## Calculated mean nearest-neighbour distance and density for crystals that contain gallium

Here we compare mean nearest-neighbour distance and density for 7 crystals that contain gallium. The values come from calculations with PBEsol0, run in VASP 6.6.1. The formula fixes the mean atomic mass. It is not an output of the calculations.

| crystal | structure | mean nearest-neighbour distance (Å) | density (g/cm³) | mean atomic mass (u) |
|---|---|---|---|---|
| GaTlSe2 | I4/mcm | 2.61 | 7.1 | 108.0 |
| GaInCdSiAs4 | I-4 | 2.42 | 5.4 | 78.1 |
| Ga3InAs4 | P-43m | 2.46 | 5.5 | 78.0 |
| Ga3InP4 | P-43m | 2.38 | 4.4 | 56.0 |
| Ga2CdSiAs4 | I-42m | 2.40 | 5.3 | 72.5 |
| Ga3InSb4 | P-43m | 2.66 | 5.8 | 101.4 |
| AlGaTl2Se4 | I-42m | 2.60 | 6.7 | 102.7 |

The highest density belongs to GaTlSe2 (7.1 g/cm³). The lowest density belongs to Ga3InP4 (4.4 g/cm³). In most cases, the mean atomic mass is higher when the density is higher. This is a tendency, not a law.

Take Ga3InAs4 and GaInCdSiAs4. Ga3InAs4 has the higher density, 5.5 g/cm³ against 5.4 g/cm³. But its mean atomic mass is lower, 78.0 u against 78.1 u. Consider the series Ga3InP4 4.4 g/cm³, Ga3InAs4 5.5 g/cm³, Ga3InSb4 5.8 g/cm³. One element moves down a group, and the density increases each time.